**Results for lithium interstitials: defect formation energy, maximum gap near the Fermi level and maximum shift of a host atom**

The table lists the calculated defect formation energy, maximum gap near the Fermi level and maximum shift of a host atom of 13 lithium interstitials. All values were obtained with r2SCAN in the unnamed plane-wave code.

| crystal | crystal structure | defect | defect formation energy (eV) | max. gap near the Fermi level (eV) | max. shift of a host atom (Å) |
|---|---|---|---|---|---|
| Sc3InN4 | R-3m | Li interstitial, cell of 33 atoms | 2.65 | 0.935 | 0.3 |
| Sc2InN3 | P-3m1 | Li interstitial, cell of 49 atoms | 2.61 | 1.096 | 0.3 |
| Li3AsO4 | Pmn2_1 | Li interstitial, cell of 33 atoms | 1.47 | 4.942 | 0.3 |
| ScAlBi2O6 | R3 | Li interstitial, cell of 41 atoms | 1.36 | 3.140 | 0.5 |
| Na7Al3O8 | P-1 | Li interstitial, cell of 37 atoms | 1.35 | 3.557 | 1.4 |
| ZrO2 | P2_1/c | Li interstitial, cell of 25 atoms | 1.03 | 4.040 | 0.2 |
| Hf2InPt2Sb | I-42d | Li interstitial, cell of 25 atoms | 0.70 | 1.050 | 0.1 |
| Si9Ge | Cm | Li interstitial, cell of 31 atoms | 0.37 | 0.877 | 0.1 |
| Si3Sn | P-4m2 | Li interstitial, +1.6% biaxial strain in the (001) plane, cell of 33 atoms | 0.01 | 0.458 | 0.0 |
| GeSnO4 | Cmmm | Li interstitial, cell of 25 atoms | 0.00 | 1.970 | 0.2 |
| LaGaSe2O | Pca2_1 | Li interstitial, cell of 41 atoms | -0.24 | 1.334 | 0.4 |
| Li2TaNbO6 | R3 | Li interstitial, cell of 41 atoms | -0.37 | 3.630 | 0.4 |
| GaInO3 | C2/m | Li interstitial, cell of 31 atoms | -0.41 | 2.282 | 0.3 |

The defect formation energy does not follow the maximum shift of a host atom in any clear way for these crystals.